**Outward shift of the neighbours and gap between filled and empty levels of selenium vacancies in crystals that contain selenium**

Listed here are 7 selenium vacancies in crystals that contain selenium together with their outward shift of the neighbours and gap between filled and empty levels. The calculations used PBEsol as implemented in VASP.

```
crystal     crystal structure                                                                   defect  mean outward shift of neighbours (Å)  gap between filled and empty levels (eV)
ZnSe2                    Pa-3                                             Se vacancy, cell of 23 atoms                                  0.07                                       0.7
Cd2HgTe2Se               P3m1                                             Se vacancy, cell of 23 atoms                                 −0.04                                       0.4
ZnHg4Se5                  R3m                               Se vacancy (site 3 of 5), cell of 29 atoms                                 −0.20                                       0.0
MgCd2SeS2                  Cm  Se vacancy, −2.4% biaxial strain in the (11-20) plane, cell of 23 atoms                                 −0.33                                       1.2
NaCuSe                 P4/nmm                                             Se vacancy, cell of 23 atoms                                 −0.35                                       0.8
ZnSe              zinc blende                                             Se vacancy, cell of 31 atoms                                 −0.38                                       1.8
Al2Se3                     Cc                               Se vacancy (site 1 of 3), cell of 29 atoms                                 −0.39                                       1.8
```

The Se vacancy in ZnSe2 and the Se vacancy in Al2Se3 mark the two ends of the range in outward shift of the neighbours, with 0.07 Å and −0.39 Å. As a rule, the entries with a larger outward shift of the neighbours are those with a smaller gap between filled and empty levels. Compare the Se vacancy in ZnSe2 with the Se vacancy in ZnHg4Se5. The Se vacancy in ZnSe2 has the larger outward shift of the neighbours, 0.07 Å against −0.20 Å, and still its gap between filled and empty levels of 0.7 eV is larger than the 0.0 eV of the Se vacancy in ZnHg4Se5.